**Films that contain oxygen compared by ionisation energy, minimum direct gap, electron affinity and surface energy**

Calculations with r2SCAN in VASP 6.6.1 supplied the ionisation energy, minimum direct gap, electron affinity and surface energy for the 9 films that contain oxygen listed here.

\begin{tabular}{lrrrrrr}
\hline
crystal & crystal structure & film & ionisation energy (eV) & minimum direct gap (eV) & electron affinity (eV) & surface energy (J/m²) \\
\hline
SiO2(101) & P4\_12\_12 & 4.1 Å & 8.674 & 6.41 & 2.3 & 0.63 \\
CO2(100) & P4\_12\_12 & 6.0 Å & 8.705 & 5.48 & 3.4 & 0.21 \\
HfO2(100) & I4\_1/amd & 8.0 Å & 6.997 & 5.19 & 2.2 & 1.20 \\
LaTaO4(010) & P2/c & 5.7 Å & 7.098 & 4.90 & 2.2 & 0.66 \\
La2O3(0001) & P-3m1 & 5.9 Å & 5.801 & 4.53 & 1.4 & 0.80 \\
Sc2O3(0001) & P-3m1 & 16.7 Å & 7.219 & 4.50 & 3.1 & 0.64 \\
ZrHfO4(010) & Pc & 10.5 Å & 7.445 & 4.48 & 3.0 & 1.47 \\
LaCuO2(11-20) & R-3m & 7.7 Å & 3.705 & 2.40 & 1.4 & 0.81 \\
Ag2O(111) & Pn-3m & 8.1 Å & 5.158 & 0.72 & 4.4 & 0.66 \\
\hline
\end{tabular}

The ionisation energy ranges from 3.705 eV for LaCuO2(11-20) to 8.705 eV for CO2(100). Read row by row, the table suggests that the ionisation energy mostly follows the minimum direct gap upward.

The tendency does not hold everywhere. For HfO2(100), the minimum direct gap is 5.19 eV, above the 4.48 eV of ZrHfO4(010), but the ionisation energy of HfO2(100), 6.997 eV, is lower than that of ZrHfO4(010), 7.445 eV. Averaged over the 3 crystals that contain lanthanum, the ionisation energy is 5.535 eV. For the remainder, the average is 7.366 eV.